Crystals that contain zinc: c-axis lattice thermal conductivity at 300 K, density and volume per atom

I calculated the c-axis lattice thermal conductivity at 300 K, density and volume per atom for 6 crystals that contain zinc with PBEsol, using the unnamed plane-wave code, and put the results in the table below.

| crystal | structure | c-axis lattice thermal conductivity at 300 K (W/(m K)) | density (g/cm³) | volume per atom (Å³) |
|---|---|---|---|---|
| Mg2Zn2TeS3 | P3m1 | 3 | 3.6 | 23.01 |
| Zn4S3O | P6_3mc | 23 | 4.5 | 17.09 |
| MgZn3SeS3 | P3m1 | 9 | 3.9 | 20.80 |
| ZnIn2Te4 | I-4 | 3 | 5.8 | 32.73 |
| MgZnO2 | P-4m2 | 32 | 4.3 | 11.84 |
| ZnCu2GeS4 | I-4 | 11 | 4.5 | 18.18 |

Of all the crystals listed, ZnIn2Te4 has the largest volume per atom and MgZnO2 the smallest volume per atom: 32.73 Å³ and 11.84 Å³, respectively. Going up in c-axis lattice thermal conductivity at 300 K, the volume per atom mostly goes down: a higher c-axis lattice thermal conductivity at 300 K tends to come with a smaller volume per atom.